The table that follows gathers 6 crystals of space group Fm-3m together with their minimum direct gap and lattice parameter a. The values are not measured but calculated, with PBE+U as implemented in Quantum ESPRESSO. Unlike the other columns, the mean atomic mass requires no calculation of the kind described here, since it is fixed by the formula.

```json
[
  {"crystal": "BaSrTi2O6", "minimum direct gap (eV)": 2.14, "mean atomic mass (u)": 41.67, "a (Å)": 7.9992},
  {"crystal": "Ca2TiPbO6", "minimum direct gap (eV)": 1.95, "mean atomic mass (u)": 43.12, "a (Å)": 8.1300},
  {"crystal": "SrTi2PbO6", "minimum direct gap (eV)": 2.28, "mean atomic mass (u)": 48.65, "a (Å)": 7.9124},
  {"crystal": "Sr2TiPbO6", "minimum direct gap (eV)": 1.67, "mean atomic mass (u)": 52.63, "a (Å)": 8.2189},
  {"crystal": "TiSnPb2O6", "minimum direct gap (eV)": 2.48, "mean atomic mass (u)": 67.70, "a (Å)": 8.1042},
  {"crystal": "Ba2TiPbO6", "minimum direct gap (eV)": 1.25, "mean atomic mass (u)": 62.57, "a (Å)": 8.3639}
]
```

The largest lattice parameter a in the table belongs to Ba2TiPbO6 and the smallest to SrTi2PbO6. I find that lattice parameter a and minimum direct gap tend to move in opposite directions: where the lattice parameter a is larger, the minimum direct gap is usually smaller.

I note an exception in TiSnPb2O6 and BaSrTi2O6. Although TiSnPb2O6 has a larger lattice parameter a (8.1042 Å) than BaSrTi2O6 (7.9992 Å), its minimum direct gap of 2.48 eV is larger than the 2.14 eV found for BaSrTi2O6. Averaged over the 3 crystals that contain strontium, the lattice parameter a is 8.0435 Å. For the remaining crystals the mean is 8.1994 Å. The series Ca2TiPbO6 8.1300 Å, Sr2TiPbO6 8.2189 Å, Ba2TiPbO6 8.3639 Å differs in a single element, taken from successive rows of one group, and the lattice parameter a grows steadily along it.